Here we have 7 crystals that contain sulfur, and the table gives their Fermi velocities as we calculate them with LDA in Quantum ESPRESSO. We don't relax the structures in these runs. That step uses PBE+D3(BJ), a different method, and happens first. We work out the mean atomic mass from the formula, so it isn't a result of the calculations.

| crystal | mean Fermi velocity (×10⁵ m/s) | mean atomic mass (u) |
|---|---|---|
| AuSbS2 (P4mm) | 10.5 | 95.7 |
| TaS2 (R-3m) | 5.3 | 81.7 |
| WS3 (ReO3 type) | 5.4 | 70.0 |
| TiTeS (P3m1) | 3.3 | 69.2 |
| CoS (P4/nmm) | 2.6 | 45.5 |
| NiS (P4/nmm) | 3.4 | 45.4 |
| MnS (P4/nmm) | 2.5 | 43.5 |

If we scan the Fermi velocity column, AuSbS2 comes out on top and MnS ends up at the bottom. The table shows a clear tendency. Crystals whose mean atomic mass is higher mostly have a Fermi velocity that is higher too. One exception shows up with TaS2 and WS3: TaS2 has the higher mean atomic mass (81.7 u against 70.0 u), and still its Fermi velocity is lower, 5.3 ×10⁵ m/s against 5.4 ×10⁵ m/s.